## Calculated surface energy and net spin moment per atom of films with (11-20) faces

Below are the surface energy and net spin moment per atom of 6 films with (11-20) faces, as calculated using PBEsol in Quantum ESPRESSO.

```
crystal        crystal structure    film  surface energy (J/m²)  net moment per atom (μB)
CoCu(11-20)              WC type  12.3 Å                    2.3                      0.85
FeNi(11-20)              WC type   8.6 Å                    2.6                      1.72
VTl2CS(11-20)              P-6m2   3.5 Å                    0.7                      0.20
ZnCoSO(11-20)               P3m1   3.4 Å                    0.3                      0.75
NiPt(11-20)                 R-3m   8.0 Å                    2.5                      0.60
Co2Cu(11-20)           CdI2 type   3.7 Å                    2.6                      1.24
```

The data suggest that the surface energy is generally higher for crystals with a larger net spin moment per atom. Compare CoCu(11-20) with NiPt(11-20): net spin moment per atom 0.85 μB against 0.60 μB, surface energy 2.3 J/m² against 2.5 J/m². Here the larger net spin moment per atom comes with a lower surface energy, contrary to the tendency.